**Crystals of space group Pmm2 that contain sulfur: density, formation energy, lattice parameter a and lattice parameter b from calculation**

We calculated the density, formation energy, lattice parameter a and lattice parameter b of 14 crystals of space group Pmm2 that contain sulfur using r2SCAN+D3(BJ) as implemented in VASP. The table below collects the values.

| crystal | density (g/cm³) | formation energy (eV/atom) | a (Å) | b (Å) |
|---|---|---|---|---|
| VWMo2S8 | 5.4 | -1.034 | 3.17 | 12.14 |
| TiTa2MoS8 | 5.5 | -1.200 | 3.27 | 12.19 |
| NbReMo2S8 | 5.6 | -0.968 | 3.23 | 11.94 |
| WMo3S8 | 5.6 | -1.038 | 3.17 | 12.34 |
| ReMo3S8 | 5.7 | -0.894 | 3.16 | 12.28 |
| Ta2VMoS8 | 5.7 | -1.133 | 3.25 | 12.15 |
| VW2MoS8 | 6.0 | -1.017 | 3.17 | 12.18 |
| WMo3Se2S6 | 6.1 | -0.958 | 3.20 | 12.55 |
| NbReWMoS8 | 6.3 | -0.946 | 3.24 | 11.96 |
| ReWMo2S8 | 6.3 | -0.877 | 3.16 | 12.31 |
| ZrTaW2S8 | 6.4 | -1.142 | 3.29 | 12.25 |
| Ta2WMoS8 | 6.7 | -1.122 | 3.25 | 12.28 |
| TaW2MoS8 | 6.8 | -1.062 | 3.21 | 12.25 |
| NbReW2S8 | 7.0 | -0.927 | 3.24 | 11.99 |

The mean lattice parameter a was 3.25 Å for the 5 crystals that contain tantalum and 3.19 Å for the remainder. The lattice parameter a and the formation energy tended to move in opposite directions in this table. Not every pair followed this tendency. NbReW2S8 had the larger lattice parameter a (3.24 Å against 3.17 Å for WMo3S8), yet its formation energy was higher: -0.927 eV/atom against -1.038 eV/atom.